Crystals of four elements: Young's modulus, maximum atomic spin moment, Debye temperature and bulk modulus

Listed here are 9 crystals of four elements together with their Young's modulus, maximum atomic spin moment, Debye temperature and bulk modulus, each value having been calculated at the r2SCAN level in the unnamed plane-wave code. The calculations say nothing about whether all of these crystals can be prepared, and some of them have so far existed only on paper.

<table>
<tr><th>crystal</th><th>structure</th><th>Young's modulus (GPa)</th><th>max. spin moment of an atom (μB)</th><th>elastic Debye temperature (K)</th><th>bulk modulus (GPa)</th></tr>
<tr><td>MnGaInTe4</td><td>I-4</td><td>40.14</td><td>4.52</td><td>177</td><td>29</td></tr>
<tr><td>FeCu3Se2S2</td><td>P-42m</td><td>51.54</td><td>3.14</td><td>249</td><td>39</td></tr>
<tr><td>Sr2FeBiO6</td><td>Fm-3m</td><td>199.71</td><td>3.85</td><td>479</td><td>149</td></tr>
<tr><td>Ba2NbRuO6</td><td>Fm-3m</td><td>200.56</td><td>0.63</td><td>463</td><td>181</td></tr>
<tr><td>HfTiNi2O6</td><td>R3</td><td>213.49</td><td>1.65</td><td>521</td><td>188</td></tr>
<tr><td>Ba2InOsO6</td><td>Fm-3m</td><td>220.27</td><td>1.37</td><td>452</td><td>161</td></tr>
<tr><td>TiMnCo4Sn2</td><td>P4/mmm</td><td>233.22</td><td>3.61</td><td>448</td><td>172</td></tr>
<tr><td>Ca2AlRuO6</td><td>Fm-3m</td><td>277.37</td><td>1.71</td><td>727</td><td>193</td></tr>
<tr><td>Al6Co3PtRu2</td><td>P4/mmm</td><td>286.46</td><td>0.65</td><td>533</td><td>199</td></tr>
</table>

A larger maximum atomic spin moment is usually accompanied by a lower bulk modulus in this table. Not every crystal fits. Ca2AlRuO6 has a larger maximum atomic spin moment than Ba2NbRuO6 (1.71 μB against 0.63 μB), but a higher bulk modulus (193 GPa against 181 GPa). Of all the entries, MnGaInTe4 shows the largest maximum atomic spin moment (4.52 μB) and Ba2NbRuO6 the smallest (0.63 μB).